**A table of band gaps for crystals that contain selenium**

We calculated the band gaps of 13 crystals that contain selenium with PBE in FLEUR MaX-R8.1, and the results are listed below. All calculations start from crystal structures relaxed with PBEsol. We did not calculate the mean atomic mass. It is simply worked out from the chemical formula.

```
crystal	structure	band gap (eV)	mean atomic mass (u)
FeSe	NiAs type	0.0	67.4
Sn3SeS2	Immm	0.0	83.2
SnPb2TeSe2	Imm2	0.0	136.4
Sc2TeSe	R-3m	0.0	74.1
TlCu2Se2	I4/mmm	0.0	97.9
MgCdSe2	R-3m	0.6	73.7
NaSbSe2	R-3m	0.7	75.7
Cd3PbTe2Se2	Cm	0.9	119.7
Zn6Cd2Se3S5	P3m1	0.9	63.4
ZnCdSeS	Pmc2_1	1.1	72.2
ZnAl2Se4	spinel	1.6	62.2
MgZn2Se2S	I-4m2	2.0	57.5
Cs2SeCl6	Fm-3m	2.6	61.9
```

If we split the table, the 4 crystals that contain zinc come to a mean band gap of 1.4 eV, against 0.5 eV for all others. If you sort the crystals by band gap, the mean atomic mass generally falls as you go, if not at every single step. Not all crystals follow this pattern. The band gap is larger for Cd3PbTe2Se2 (0.9 eV) than for FeSe (0.0 eV), whereas the mean atomic mass of Cd3PbTe2Se2 (119.7 u) is higher than that of FeSe (67.4 u). Band gaps from PBE are typically smaller than measured band gaps.